The values in the table are computed ones: the gap between filled and empty levels and defect formation energy of 15 point defects in crystals that contain sulfur, from PBE runs in CP2K 2026.2.

| crystal | crystal structure | defect | gap between filled and empty levels (eV) | defect formation energy (eV) |
|---|---|---|---|---|
| KNaH2S2 | Pm | K interstitial, cell of 37 atoms | 0.000 | 0.78 |
| OsS2 | Pa-3 | S-on-Os antisite, cell of 24 atoms | 0.000 | 3.21 |
| Zn2SeS | P3m1 | Zn vacancy (next to 1 S and 3 Se), −3% biaxial strain in the (0001) plane, cell of 35 atoms | 0.000 | 2.60 |
| Ge2SeS | – | Ge vacancy (next to 2 S and 1 Se), sheet, cell of 31 atoms | 0.000 | 1.19 |
| CdHgSeS | R3m | S-on-Se antisite, cell of 28 atoms | 0.000 | 0.00 |
| Ca2ZrHfS6 | R3 | Zr interstitial, cell of 31 atoms | 0.051 | -1.02 |
| W2MoS6 | – | Mo vacancy, sheet, cell of 35 atoms | 0.245 | 6.71 |
| PbS | rock salt | O interstitial, cell of 33 atoms | 0.252 | -0.09 |
| Pb4Te2SeS | C2/m | S-on-Se antisite, cell of 32 atoms | 0.496 | 0.07 |
| HfTiS4 | Pc | Hf-on-Ti antisite, cell of 24 atoms | 0.650 | -1.07 |
| HfSn2Se2S4 | – | Se-on-S antisite (site 3 of 4), sheet, cell of 27 atoms | 0.687 | 0.12 |
| LiPS3 | C2/m | P-on-Li antisite, cell of 30 atoms | 0.820 | 3.62 |
| Ga2Se2S | P1 | S vacancy (site 2 of 2), cell of 29 atoms | 1.319 | 2.56 |
| WMoS4 | – | Mo-on-W antisite, sheet, cell of 36 atoms | 1.629 | -0.09 |
| Li4SiGeS6 | Cm | S vacancy (site 3 of 4), cell of 35 atoms | 1.836 | 2.55 |

The gap between filled and empty levels does not follow the defect formation energy in any clear way across these crystals. A similar defect formation energy does not mean a similar gap between filled and empty levels. The Zn vacancy in Zn2SeS and the S vacancy in Ga2Se2S have 2.60 eV and 2.56 eV for the defect formation energy, but 0.000 eV and 1.319 eV for the gap between filled and empty levels.

These are neutral defects. Their energies are taken relative to the pure elements, with which atoms are exchanged.